The table lists the density, elastic constant C44 and Young's modulus of 12 crystals that contain titanium, calculated with SevenNet-0 in SevenNet.

| crystal | density (g/cm³) | C44 (GPa) | Young's modulus (GPa) |
|---|---|---|---|
| Li7TiO6 (R3) | 2.4 | 48 | 96 |
| TiC (zinc blende) | 3.7 | 6 | 31 |
| Ca2TiRuO6 (Fm-3m) | 4.5 | 59 | 179 |
| LaSc2TiO6 (P-3m1) | 4.6 | 62 | 102 |
| ScTiAlBiO6 (R3) | 6.0 | 41 | 128 |
| Zr2Ti2VN5 (R-3m) | 6.2 | 121 | 250 |
| Ti3Co3Si2Ge (P-6) | 6.3 | 67 | 139 |
| Ti4CrFe2Co (R3m) | 6.5 | 54 | 106 |
| TiNi3 (Cu3Au type) | 7.9 | 70 | 162 |
| PbTiO3 (cubic perovskite) | 8.0 | 85 | 216 |
| HfTiPb2O6 (P4/mmm) | 9.1 | 75 | 212 |
| TiTaCo6 (P4/mmm) | 10.2 | 94 | 163 |

In general, the density is higher where the elastic constant C44 is higher, although the trend is not strict. The tendency does not hold for Zr2Ti2VN5 compared with TiNi3. Although the elastic constant C44 of Zr2Ti2VN5 is higher, 121 GPa as opposed to 70 GPa, its density of 6.2 g/cm³ is lower than the 7.9 g/cm³ of TiNi3. A further exception concerns Ca2TiRuO6 and ScTiAlBiO6. Ca2TiRuO6 has the higher elastic constant C44 (59 GPa against 41 GPa), yet its density (4.5 g/cm³) is lower than that of ScTiAlBiO6 (6.0 g/cm³). Among the crystals listed, TiTaCo6 has the highest density (10.2 g/cm³) and Li7TiO6 the lowest (2.4 g/cm³).

Not all of the crystals considered here are necessarily obtainable, as calculations of this kind cannot show this. Some exist only as computed structures.